We begin with a table of 9 crystals that contain selenium and their densities. The values come from calculations with PBE, carried out in VASP 6.6.1. We should keep in mind that the mean atomic mass is taken from the formula. It is not a calculated result.

```
crystal   structure  mean atomic mass (u)  density (g/cm³)
Be3CdSe4      P-43m                    57             4.68
WSe4          P-43m                   100             5.12
NbSe2I        P-6m2                    94             4.93
Cd2Se3         P3m1                    92             4.70
Zn3Se     ReO3 type                    69             2.86
BeSe2          Ibam                    56             4.53
Al3SiSe        P3m1                    38             3.08
ZnSe       P4_12_12                    72             5.13
MgCdSe2       P-3m1                    74             5.45
```

Of all the crystals listed, MgCdSe2 has the highest density, at 5.45 g/cm³. The lowest density belongs to Zn3Se, at 2.86 g/cm³. If we compare the mean atomic mass with the density, we see a general tendency for a higher mean atomic mass to come with a higher density. We should not read too much into this tendency. For WSe4 the mean atomic mass is 100 u and for MgCdSe2 it is 74 u, so WSe4 has the higher mean atomic mass. Its density, however, is lower, at 5.12 g/cm³ against 5.45 g/cm³. Density is the mean atomic mass divided by the volume per atom. The atoms of WSe4 are heavier than those of MgCdSe2, but they also take up more room, 32.4 Å³ against 22.4 Å³, and this is why WSe4 ends up less dense. A further exception is NbSe2I compared with ZnSe: its mean atomic mass is higher (94 u against 72 u), yet its density is lower (4.93 g/cm³ against 5.13 g/cm³). NbSe2I is less dense than ZnSe even though its atoms are heavier. The explanation lies in the volume per atom, which is 31.8 Å³ for NbSe2I and 23.3 Å³ for ZnSe. Density is the mean atomic mass divided by this volume, so the extra room more than offsets the extra mass. Measured volumes are usually slightly smaller than those from PBE, and measured densities correspondingly slightly higher.